Below are 9 crystals that contain yttrium with their longitudinal speed of sound and Debye temperature, as calculated using SevenNet with SevenNet-l3i5.

```
crystal	structure	longitudinal speed of sound (km/s)	elastic Debye temperature (K)
NaLiY2Se4	Cm	3.966	258
YAlGa	Cmcm	4.500	257
YTaO4	Cmc2_1	5.297	424
LaYNb2O8	P2	6.063	436
Y3AlN4	Pm	6.285	416
YNbO4	P2/c	6.383	474
YScIn2N4	P2/m	6.508	487
Y2TiAlO6	P4/mmm	7.618	571
YScN2	P4/mmm	8.102	669
```

Crystals with a higher longitudinal speed of sound mostly have a higher Debye temperature as well, though not in every case. Against the tendency, YAlGa shows a higher longitudinal speed of sound than NaLiY2Se4 (4.500 km/s vs. 3.966 km/s), while its Debye temperature is lower (257 K vs. 258 K). Debye temperature ranges from 257 K for YAlGa up to 669 K for YScN2. For the 3 entries that contain nitrogen, the mean Debye temperature comes to 524 K. For the rest it is 403 K.

As a caveat, a calculation of this type cannot confirm that all of these crystals can be made. Some are known only on paper.